This table brings together 11 crystals that contain ruthenium and reports their formation energy, density of states near the Fermi level and mean nearest-neighbour distance, which we compute with revTPSS in VASP. The mean atomic mass does not come from the calculations but follows directly from the formula.

```
crystal,structure,formation energy (eV/atom),DOS within 0.2 eV of the Fermi level (states/eV per atom),mean atomic mass (u),mean nearest-neighbour distance (Å)
RuO2,rutile,-0.965,0.548,44,1.94
Al4NiPtRu2,R-3m,-0.779,0.365,70,2.52
Al4CoNiRu2,R-3m,-0.675,0.202,53,2.51
LaRu3Si2,P6/mmm,-0.650,0.897,83,2.56
AlRu,CsCl type,-0.646,0.791,64,2.58
AlGaRu2,P4/mmm,-0.511,0.820,75,2.58
NbRu,CsCl type,-0.172,1.527,97,2.73
RuSe2,rutile,-0.102,0.494,86,2.44
RuB4,Pnnm,-0.016,0.238,29,1.81
GaRu3,Cu3Au type,0.121,1.464,93,2.68
RuMo,CsCl type,0.355,1.776,99,2.68
```

Crystals with a higher density of states near the Fermi level tend to have a larger mean nearest-neighbour distance as well. One exception involves RuO2 and Al4NiPtRu2. Although RuO2 has the higher density of states near the Fermi level, with 0.548 states/eV per atom against 0.365 states/eV per atom, its mean nearest-neighbour distance of 1.94 Å is smaller than that of Al4NiPtRu2, 2.52 Å. RuMo has the highest density of states near the Fermi level in the table, 1.776 states/eV per atom, and Al4CoNiRu2 the lowest, 0.202 states/eV per atom.